**Calculated minimum direct gap, volume per atom, Poisson's ratio and longitudinal speed of sound of crystals of space group Pmm2**

Quantum ESPRESSO 7.5 calculations with PBEsol gave the minimum direct gap, volume per atom, Poisson's ratio and longitudinal speed of sound of the 10 crystals of space group Pmm2 tabulated below.

| crystal | minimum direct gap (eV) | volume per atom (Å³) | Poisson's ratio | longitudinal speed of sound (km/s) |
|---|---|---|---|---|
| Cd4Te3Se | 0.4 | 32.73 | 0.36 | 3.31 |
| CaMgAsBr | 1.2 | 31.63 | 0.40 | 3.16 |
| Al3InSb2As2 | 0.4 | 27.11 | 0.28 | 4.68 |
| AlInAsP | 1.0 | 23.99 | 0.29 | 5.22 |
| MgZn5Se6 | 1.4 | 22.88 | 0.32 | 4.39 |
| MgZnSeS | 2.0 | 22.40 | 0.34 | 4.93 |
| Al4As3P | 1.3 | 22.25 | 0.27 | 6.20 |
| Ca2ScNbO6 | 2.6 | 13.09 | 0.32 | 6.54 |
| B3AsP2 | 1.2 | 12.22 | 0.14 | 9.68 |
| Al2GaBN4 | 2.9 | 9.44 | 0.25 | 9.86 |

Crystals with a higher longitudinal speed of sound mostly have a smaller volume per atom. Against this, Cd4Te3Se has a higher longitudinal speed of sound than CaMgAsBr (3.31 km/s against 3.16 km/s) but a larger volume per atom (32.73 Å³ against 31.63 Å³).